### Crystals of the Cu3Au type: density of states near the Fermi level and lattice parameter a

I computed density of states near the Fermi level and lattice parameter a for 11 crystals of the Cu3Au type with LAK, using VASP. The results are in the table.

```
crystal	DOS within 0.2 eV of the Fermi level (states/eV per atom)	a (Å)
HfPd3	0.2	4.06
Mg3Pd	0.3	4.21
Cu3Pd	0.3	3.76
Cu3Pt	0.4	3.75
ScGa3	0.4	4.14
Li3Si	0.5	3.93
AlPt3	0.7	3.93
AgPt3	0.9	4.05
CdPt3	1.0	4.09
TaRu3	1.1	3.93
HfRu3	1.1	3.98
```

Compare HfPd3 and AgPt3: lattice parameter a 4.06 Å and 4.05 Å, nearly equal. Density of states near the Fermi level 0.2 states/eV per atom and 0.9 states/eV per atom, clearly apart. I find no clear relation between the lattice parameter a and the density of states near the Fermi level in this table. Crystals that contain palladium (3 of them) show a mean density of states near the Fermi level of 0.3 states/eV per atom. The others show 0.8 states/eV per atom.